**Calculated maximum atomic spin moment and gap between filled and empty levels of point defects in crystals that contain aluminium**

With LDA in CP2K, the maximum atomic spin moment and gap between filled and empty levels were calculated for 6 point defects in crystals that contain aluminium. The table collects the results. All structures were first relaxed with HSE06, and these relaxed structures were used here.

| crystal | crystal structure | defect | max. spin moment of an atom (μB) | gap between filled and empty levels (eV) |
|---|---|---|---|---|
| AlAgO2 | Pna2_1 | P-doped, cell of 32 atoms | 0.433 | 0.093 |
| AlN | wurtzite | Ni-doped, cell of 72 atoms | 1.646 | 0.834 |
| MgAl2O4 | Cmcm | Ni-doped, cell of 70 atoms | 0.716 | 0.607 |
| CaAl2O4 | P2_1/m | Hg-doped, cell of 56 atoms | 0.249 | 0.500 |
| Al2O3 | C2/m | As-doped, cell of 60 atoms | 0.647 | 0.312 |
| ZnAlNO | Pca2_1 | C-doped, cell of 32 atoms | 0.564 | 0.214 |

As a tendency, maximum atomic spin moment and gap between filled and empty levels rise together. Entries with a larger maximum atomic spin moment generally show a larger gap between filled and empty levels. Against this tendency, C-doped ZnAlNO has a larger maximum atomic spin moment than Hg-doped CaAl2O4 (0.564 μB against 0.249 μB) but a smaller gap between filled and empty levels (0.214 eV against 0.500 eV). At the top end of the maximum atomic spin moment range stands Ni-doped AlN with 1.646 μB. The bottom end is Hg-doped CaAl2O4 with 0.249 μB.